### Band gap, electron affinity and ionisation energy in a set of films with (010) faces

Here we look at 14 films with (010) faces. Their band gap, electron affinity and ionisation energy were calculated with PBE0@PBE in GPAW and are given in the table. The geometries were not relaxed in this step, but earlier with PBEsol.

```
crystal,crystal structure,film,band gap (eV),electron affinity (eV),ionisation energy (eV)
Si2Ge3Sn(010),Imm2,"12.1 Å, H-capped",1.9,3.0,4.8
YIn2N3(010),Immm,4.8 Å,2.0,2.9,5.0
Al2In2As3P(010),Cm,6.2 Å,1.6,4.3,5.9
Al2GaIn3As3P3(010),Cm,12.3 Å,2.4,3.5,6.0
Al3GaP4(010),Cm,5.8 Å,2.6,4.0,6.6
Al4AsP3(010),Cm,3.9 Å,3.6,3.2,6.8
HfSnS4(010),Pc,12.6 Å,2.1,4.9,7.0
MgCd3O4(010),Amm2,13.0 Å,2.3,4.8,7.1
GaAlN2(010),Pmc2_1,16.3 Å,4.4,2.7,7.1
LiGaS2(010),Pna2_1,15.8 Å,4.8,2.7,7.5
MgZnO2(010),Cm,6.5 Å,4.6,2.9,7.6
ZrHfO4(010),Pmmn,3.6 Å,6.2,1.4,7.6
SiGeO4(010),Pc,14.1 Å,5.7,4.1,9.8
CaZnF4(010),Cmmm,10.6 Å,7.6,2.4,10.0
```

On the whole, the band gap goes up with the ionisation energy: where the ionisation energy is higher, the band gap tends to be larger too. MgCd3O4(010) and Al4AsP3(010) go against this. Although MgCd3O4(010) has the higher ionisation energy of the two, 7.1 eV against 6.8 eV, its band gap is smaller, 2.3 eV against 3.6 eV. We find a further case in HfSnS4(010) and Al2GaIn3As3P3(010). With 7.0 eV, the ionisation energy of HfSnS4(010) is higher than the 6.0 eV of Al2GaIn3As3P3(010), yet the band gap of HfSnS4(010), 2.1 eV, is smaller than that of Al2GaIn3As3P3(010), 2.4 eV. Of the crystals in the table, CaZnF4(010) has the highest ionisation energy, at 10.0 eV, and Si2Ge3Sn(010) has the lowest ionisation energy, at 4.8 eV.